This table brings together 8 elemental crystals and their volume per atom and density. The numbers come from BLYP calculations run in the unnamed code.

```json
[
  {"crystal": "Au", "structure": "P6/mmm", "volume per atom (Å³)": 19.9, "density (g/cm³)": 16.46},
  {"crystal": "Cr", "structure": "fcc", "volume per atom (Å³)": 12.3, "density (g/cm³)": 7.03},
  {"crystal": "Sn", "structure": "P6/mmm", "volume per atom (Å³)": 31.0, "density (g/cm³)": 6.36},
  {"crystal": "Y", "structure": "fcc", "volume per atom (Å³)": 33.5, "density (g/cm³)": 4.41},
  {"crystal": "B", "structure": "bcc", "volume per atom (Å³)": 6.5, "density (g/cm³)": 2.78},
  {"crystal": "B", "structure": "R-3m", "volume per atom (Å³)": 7.4, "density (g/cm³)": 2.43},
  {"crystal": "Be", "structure": "bcc", "volume per atom (Å³)": 7.8, "density (g/cm³)": 1.91},
  {"crystal": "Cs", "structure": "Pm-3m", "volume per atom (Å³)": 135.1, "density (g/cm³)": 1.63}
]
```

The volume per atom does not follow the density in any obvious way across this set of crystals. It helps to remember that density is simply the mean atomic mass divided by the volume per atom. For masses in u and volumes in Å³, the conversion to g/cm³ is a multiplication by 1.6605. The volume per atom ranges from 6.5 Å³ for B (bcc) up to 135.1 Å³ for Cs.